Mean nearest-neighbour distance and density, computed for crystals that contain selenium

We calculated mean nearest-neighbour distance and density for 9 crystals that contain selenium with CHGNet 0.3.0, using the chgnet package, and put the results in the table below. The mean atomic mass is fixed by the formula alone and isn't an output of the calculations.

| crystal | structure | mean nearest-neighbour distance (Å) | density (g/cm³) | mean atomic mass (u) |
|---|---|---|---|---|
| Pb4Se3S | Pm-3m | 3.0834 | 7.773 | 137.22 |
| Pb2SeS | P4/mmm | 3.0382 | 7.643 | 131.36 |
| KTaSe3 | cubic perovskite | 2.7905 | 5.542 | 91.39 |
| Cd2SeS | P-4m2 | 2.6026 | 4.986 | 83.96 |
| ZnSe | wurtzite | 2.4849 | 5.053 | 72.18 |
| Zn4Se3S | Pm-3m | 2.6453 | 5.948 | 66.31 |
| Al2Se3 | Cc | 2.3846 | 3.772 | 58.18 |
| Sc3Se3N | P-62m | 2.3382 | 4.540 | 55.11 |
| CdSeO4 | Cmcm | 1.7786 | 4.661 | 42.56 |

The largest mean nearest-neighbour distance in the table belongs to Pb4Se3S, at 3.0834 Å, and the smallest to CdSeO4, at 1.7786 Å. There's a general trend here: the larger the mean nearest-neighbour distance, the higher the mean atomic mass, more or less. One exception is Zn4Se3S against Cd2SeS: Zn4Se3S has the larger mean nearest-neighbour distance (2.6453 Å versus 2.6026 Å), but its mean atomic mass is lower, 66.31 u versus 83.96 u.